Using the unnamed code and PBEsol, we obtained the formation energy and minimum optical phonon frequency of 9 crystals that contain antimony, listed in the table that follows.

| crystal | structure | formation energy (eV/atom) | min. optical phonon at Γ (cm⁻¹) |
|---|---|---|---|
| GeSb2Se4 | I-4m2 | -0.172 | -107.9 |
| TaSbO5 | P2/m | -2.038 | -83.9 |
| Tl3SbSe3 | R3m | -0.299 | 27.6 |
| In2SbN | P3m1 | 0.160 | 33.4 |
| Ga3B2Sb5 | R3m | 0.229 | 34.8 |
| In3Sb2As | Imm2 | -0.103 | 39.3 |
| Al4GaSbAs4 | R3m | -0.346 | 39.6 |
| AlIn2SbP2 | P3m1 | -0.195 | 43.7 |
| CuSnSb | Pmn2_1 | 0.021 | 52.8 |

We find no clear relation between the minimum optical phonon frequency and the formation energy in this table. In the table of phonon frequencies, a negative value stands for an imaginary mode. Where such a value appears, the structure is not stable as given.